We now look at 11 crystals of three elements. Their band gap, density of states near the Fermi level, density and formation energy, as given below, come from r2SCAN+rVV10 calculations carried out in VASP.

```json
[
  {"crystal": "CoH2O2", "structure": "P-3m1", "band gap (eV)": 0.0, "DOS within 0.2 eV of the Fermi level (states/eV per atom)": 1.021, "density (g/cm³)": 4.057, "formation energy (eV/atom)": -1.04},
  {"crystal": "Ti2WSe6", "structure": "C2/m", "band gap (eV)": 0.0, "DOS within 0.2 eV of the Fermi level (states/eV per atom)": 0.504, "density (g/cm³)": 6.492, "formation energy (eV/atom)": -0.97},
  {"crystal": "TiBiO3", "structure": "cubic perovskite", "band gap (eV)": 0.0, "DOS within 0.2 eV of the Fermi level (states/eV per atom)": 0.493, "density (g/cm³)": 8.344, "formation energy (eV/atom)": -2.24},
  {"crystal": "TaSnSe4", "structure": "P-6m2", "band gap (eV)": 0.0, "DOS within 0.2 eV of the Fermi level (states/eV per atom)": 0.482, "density (g/cm³)": 7.121, "formation energy (eV/atom)": -0.50},
  {"crystal": "PtIrO4", "structure": "P-3m1", "band gap (eV)": 0.0, "DOS within 0.2 eV of the Fermi level (states/eV per atom)": 0.433, "density (g/cm³)": 10.893, "formation energy (eV/atom)": -0.65},
  {"crystal": "NbMoS4", "structure": "Cm", "band gap (eV)": 0.0, "DOS within 0.2 eV of the Fermi level (states/eV per atom)": 0.428, "density (g/cm³)": 4.711, "formation energy (eV/atom)": -1.16},
  {"crystal": "LiInSn", "structure": "half-Heusler", "band gap (eV)": 0.0, "DOS within 0.2 eV of the Fermi level (states/eV per atom)": 0.408, "density (g/cm³)": 5.919, "formation energy (eV/atom)": -0.15},
  {"crystal": "Li2AlTl", "structure": "Heusler", "band gap (eV)": 0.0, "DOS within 0.2 eV of the Fermi level (states/eV per atom)": 0.285, "density (g/cm³)": 5.773, "formation energy (eV/atom)": -0.13},
  {"crystal": "Nb2AlN", "structure": "P6_3/mmc", "band gap (eV)": 0.0, "DOS within 0.2 eV of the Fermi level (states/eV per atom)": 0.266, "density (g/cm³)": 6.701, "formation energy (eV/atom)": -0.82},
  {"crystal": "Na2CdPb", "structure": "F-43m", "band gap (eV)": 0.0, "DOS within 0.2 eV of the Fermi level (states/eV per atom)": 0.118, "density (g/cm³)": 6.150, "formation energy (eV/atom)": -0.22},
  {"crystal": "Ga2Ge2S5", "structure": "P-3m1", "band gap (eV)": 0.0, "DOS within 0.2 eV of the Fermi level (states/eV per atom)": 0.098, "density (g/cm³)": 4.325, "formation energy (eV/atom)": -0.49}
]
```

The density ranges from 4.057 g/cm³ for CoH2O2 up to 10.893 g/cm³ for PtIrO4. We find no clear connection between the density of states near the Fermi level and the density in these crystals. If we separate out the 3 crystals that contain oxygen, their density averages 7.765 g/cm³. For the rest, the average is 5.899 g/cm³. PtIrO4 and NbMoS4 have nearly the same density of states near the Fermi level (0.433 states/eV per atom and 0.428 states/eV per atom), yet their values of density differ clearly: 10.893 g/cm³ against 4.711 g/cm³.